Computed maximum atomic spin moment and gap between filled and empty levels for point defects in crystals that contain antimony

I ran PBE calculations in VASP for 7 point defects in crystals that contain antimony, and the table below gives the maximum atomic spin moment and gap between filled and empty levels that came out of them.

```
crystal	crystal structure	defect	max. spin moment of an atom (μB)	gap between filled and empty levels (eV)
AlNi2SbO6	R3	Zn-doped, cell of 40 atoms	1.5	0.00
NiSbO3	R3	Cl-doped, cell of 40 atoms	1.4	0.38
ScSb3Te4Se2	–	Ti-doped, sheet, cell of 20 atoms	0.7	0.02
CsSbS2	P2_1/c	12.5% Cl	0.3	0.51
K3SbSe4	R3c	Si-doped, cell of 32 atoms	0.2	0.00
Na3Sb	P6_3/mmc	Pb-doped, cell of 24 atoms	0.2	0.08
Li5SbO5	C2/m	Li vacancy (site 2 of 3), cell of 32 atoms	0.1	0.00
```

In this set of crystals, knowing the gap between filled and empty levels tells you little about the maximum atomic spin moment.